Table of mean nearest-neighbour distance, band gap and formation energy for crystals that contain lutetium

Using VASP 6.6.1, the mean nearest-neighbour distance, band gap and formation energy of the 9 crystals that contain lutetium collected in this table were computed with r2SCAN.

```
crystal,structure,mean nearest-neighbour distance (Å),band gap (eV),formation energy (eV/atom)
Lu4Zn2CuIr,R-3m,2.92,0.0,-0.56
Lu2Ga8Cu,P4/mmm,2.72,0.0,-0.38
Lu2Pd2Pb,P4/mbm,2.85,0.0,-0.87
LuTaS2,P-6m2,2.54,0.0,-1.13
ThLuAl6,P-6m2,2.82,0.0,-0.42
Lu2SnTe,I-42d,2.93,0.5,-0.57
LaLuY2O6,Cm,2.26,4.5,-3.81
LuY2ScO6,R3,2.16,4.8,-3.80
LuYF6,Fm-3m,2.14,6.9,-4.37
```

Of all entries, LuYF6 has the smallest mean nearest-neighbour distance at 2.14 Å, whereas Lu2SnTe reaches 2.93 Å, the largest mean nearest-neighbour distance listed. There is a general tendency for the mean nearest-neighbour distance to be larger where the formation energy is higher. An exception is Lu2Ga8Cu: its formation energy (-0.38 eV/atom) is higher than that of Lu2SnTe (-0.57 eV/atom), yet its mean nearest-neighbour distance, 2.72 Å, is smaller than that of Lu2SnTe (2.93 Å).